### Surface energy, density of states near the Fermi level and work function of films that contain aluminium

This table presents the surface energy, density of states near the Fermi level and work function of 9 films that contain aluminium. The values were computed with PBEsol using Quantum ESPRESSO 7.5.

```
crystal,crystal structure,film,surface energy (J/m²),DOS within 0.2 eV of the Fermi level (states/eV per atom),work function (eV)
Li3Al2(10-11),R-3m,11.1 Å,0.9,0.30,3.3
ZrAlNi(10-10),P-62m,11.8 Å,2.3,0.68,3.8
Ti2NbAl3(10-10),P-3m1,7.8 Å,2.1,0.88,4.1
AlCo(11-20),R-3m,8.0 Å,2.1,0.93,4.2
Al3Cu2(101),I4/mmm,5.4 Å,1.3,0.48,4.4
Al5Cu(100),Cmmm,7.9 Å,1.1,0.41,4.4
BeAlB(110),half-Heusler,8.7 Å,2.0,0.11,4.6
TaAlRu2(110),P4/mmm,8.7 Å,2.7,0.59,4.8
AlAs(001),rock salt,10.5 Å,0.5,0.37,4.9
```

The density of states near the Fermi level is highest for AlCo(11-20), with 0.93 states/eV per atom, and lowest for BeAlB(110), with 0.11 states/eV per atom. As a rule, those crystals whose density of states near the Fermi level is higher also have a surface energy that is higher. Not every pair follows the trend. AlCo(11-20), whose density of states near the Fermi level is higher than that of TaAlRu2(110) (0.93 states/eV per atom versus 0.59 states/eV per atom), has a surface energy of 2.1 J/m², which is lower than the 2.7 J/m² found for TaAlRu2(110).